Ionisation energy and electron affinity across sheets that contain zirconium

For 9 sheets that contain zirconium, ionisation energy and electron affinity were calculated with PBE0@PBE using GPAW 26.7.0. The results are tabulated below. The crystal structures were relaxed beforehand with PBE.

```
crystal     ionisation energy (eV)  electron affinity (eV)
ZrSn3S8                       7.61                    5.27
ZrS2                          7.35                    4.48
Zr2HfS6                       7.34                    4.44
ZrHfS4                        7.33                    4.51
ZrHfPtS6                      7.19                    4.34
Zr2Se3S                       6.53                    4.41
Zr2PtSe3S3                    6.43                    4.21
ZrHfPt2Se8                    6.27                    4.10
ZrPtSe4                       6.27                    4.12
```

In most cases, the electron affinity increases as the ionisation energy does. One exception is ZrS2 compared with ZrHfS4: its ionisation energy is higher (7.35 eV against 7.33 eV), but its electron affinity is smaller (4.48 eV against 4.51 eV).